## Calculated defect formation energy, maximum shift of a host atom and outward shift of the neighbours of point defects in crystals that contain bismuth

The table lists defect formation energy, maximum shift of a host atom and outward shift of the neighbours for 11 point defects in crystals that contain bismuth, calculated with PET-OMat-S+D3(BJ) in UPET 0.3.1.

```json
[
  {"crystal": "Bi2Sb2Te3Se3", "crystal structure": "R3m", "defect": "Bi-on-Sb antisite (site 1 of 2), cell of 30 atoms", "defect formation energy (eV)": -0.3, "max. shift of a host atom (Å)": 0.075, "mean outward shift of neighbours (Å)": 0.1},
  {"crystal": "BiSbTe3", "crystal structure": "R3m", "defect": "Sb-on-Bi antisite, cell of 35 atoms", "defect formation energy (eV)": 0.2, "max. shift of a host atom (Å)": 0.085, "mean outward shift of neighbours (Å)": -0.1},
  {"crystal": "BiSb3Te4Se2", "crystal structure": "–", "defect": "Sb-on-Se antisite (site 2 of 2), sheet, cell of 20 atoms", "defect formation energy (eV)": 1.0, "max. shift of a host atom (Å)": 0.119, "mean outward shift of neighbours (Å)": 0.0},
  {"crystal": "Bi2TeSe2", "crystal structure": "R-3m", "defect": "Se vacancy, cell of 34 atoms", "defect formation energy (eV)": 1.7, "max. shift of a host atom (Å)": 0.126, "mean outward shift of neighbours (Å)": 0.0},
  {"crystal": "BiSb3Te4S2", "crystal structure": "R3m", "defect": "S vacancy (next to 3 Sb), cell of 29 atoms", "defect formation energy (eV)": 1.5, "max. shift of a host atom (Å)": 0.145, "mean outward shift of neighbours (Å)": -0.1},
  {"crystal": "BiSb3Te5S", "crystal structure": "Cm", "defect": "Te vacancy (site 2 of 5), cell of 29 atoms", "defect formation energy (eV)": 1.4, "max. shift of a host atom (Å)": 0.168, "mean outward shift of neighbours (Å)": -0.1},
  {"crystal": "Bi2Sb2Te5Se", "crystal structure": "R3m", "defect": "Sb vacancy (next to 3 Se and 3 Te), cell of 29 atoms", "defect formation energy (eV)": 1.5, "max. shift of a host atom (Å)": 0.195, "mean outward shift of neighbours (Å)": 0.1},
  {"crystal": "BiSbN2F2", "crystal structure": "C2/c", "defect": "Bi-on-Sb antisite, cell of 24 atoms", "defect formation energy (eV)": 1.8, "max. shift of a host atom (Å)": 0.200, "mean outward shift of neighbours (Å)": 0.1},
  {"crystal": "Ca2Mg4Bi3As", "crystal structure": "P3m1", "defect": "Bi vacancy (site 3 of 3), cell of 29 atoms", "defect formation energy (eV)": 2.4, "max. shift of a host atom (Å)": 0.357, "mean outward shift of neighbours (Å)": -0.1},
  {"crystal": "LiRuBi2O6", "crystal structure": "R3", "defect": "Bi vacancy (site 1 of 2), cell of 29 atoms", "defect formation energy (eV)": 4.3, "max. shift of a host atom (Å)": 0.678, "mean outward shift of neighbours (Å)": 0.2},
  {"crystal": "Bi2Se2O", "crystal structure": "–", "defect": "Se vacancy (1-fold site), sheet, cell of 19 atoms", "defect formation energy (eV)": 1.5, "max. shift of a host atom (Å)": 1.237, "mean outward shift of neighbours (Å)": -1.2}
]
```

A higher defect formation energy is mostly found in crystals whose maximum shift of a host atom is larger. Compare the Se vacancy in Bi2Se2O and the Bi-on-Sb antisite in BiSbN2F2: the maximum shift of a host atom is larger for the Se vacancy in Bi2Se2O (1.237 Å, against 0.200 Å), but the defect formation energy is lower (1.5 eV, against 1.8 eV). The Te vacancy in BiSb3Te5S and the Se vacancy in Bi2TeSe2 likewise go against the tendency. The maximum shift of a host atom of the Te vacancy in BiSb3Te5S is larger (0.168 Å against 0.126 Å), and still its defect formation energy is lower (1.4 eV against 1.7 eV). Split by whether they contain tellurium, the crystals give mean defect formation energy values of 1.0 eV (7 crystals) and 2.5 eV (the rest). All defects are neutral, and their energies are for atoms exchanged with the pure elements.